# A table of density of states near the Fermi level, substitution energy, change in volume per atom and distance to the site's neighbours for cadmium-doped crystals

Using the unnamed code with r2SCAN, we obtained the density of states near the Fermi level, substitution energy, change in volume per atom and distance to the site's neighbours of 13 cadmium-doped crystals, listed below.

\begin{tabular}{lrrrrrr}
\hline
crystal & crystal structure & defect & DOS within 0.4 eV of the Fermi level (states/eV per atom) & substitution energy (eV) & change in volume (\%) & mean distance to neighbours (Å) \\
\hline
TiAu & P4/nmm & Cd-doped, cell of 32 atoms & 0.53 & 0.8 & 0.4 & 3.01 \\
In2Ag & I4/mcm & Cd-doped, cell of 24 atoms & 0.37 & 0.3 & 1.5 & 3.00 \\
Ag5HgSn2 & Pm & Cd-doped, cell of 32 atoms & 0.24 & -0.5 & -0.9 & 2.99 \\
TiTaAl2 & P2/m & Cd-doped, cell of 36 atoms & 0.81 & 1.0 & 0.7 & 2.93 \\
Al3Cu & P4/mmm & Cd-doped, cell of 32 atoms & 0.33 & 0.8 & 1.5 & 2.90 \\
Mg2TaPt3 & P4/mmm & Cd-doped, cell of 24 atoms & 0.41 & 0.9 & 1.0 & 2.84 \\
AlPt3 & Cu3Au type & Cd-doped, cell of 32 atoms & 0.62 & 2.0 & 1.2 & 2.82 \\
Ni4CuAuSn2 & R-3m & Cd-doped, cell of 32 atoms & 0.55 & 0.5 & -0.2 & 2.79 \\
AlAs & rock salt & Cd-doped, cell of 32 atoms & 0.35 & 0.7 & 1.4 & 2.76 \\
LuAl7Au3 & R-3c & Cd-doped, cell of 44 atoms & 0.15 & 2.0 & 0.8 & 2.68 \\
MoP2 & Cmc2\_1 & Cd-doped, cell of 36 atoms & 0.22 & 4.3 & 2.2 & 2.66 \\
Fe & fcc & Cd-doped, cell of 27 atoms & 0.85 & 1.1 & 2.0 & 2.63 \\
TaC & rock salt & Cd-doped, cell of 54 atoms & 0.27 & 5.0 & 0.8 & 2.33 \\
\hline
\end{tabular}

As a general tendency, the substitution energy is lower in crystals whose distance to the site's neighbours is larger. Compare Cd-doped TiTaAl2 and Cd-doped Ni4CuAuSn2: the distance to the site's neighbours is larger for Cd-doped TiTaAl2 (2.93 Å against 2.79 Å), while the substitution energy of Cd-doped TiTaAl2 is higher (1.0 eV against 0.5 eV). At the two ends of the substitution energy range sit Cd-doped TaC, with 5.0 eV, and Cd-doped Ag5HgSn2, with -0.5 eV. We consider neutral defects only, and their energies assume atoms are exchanged with the pure elements.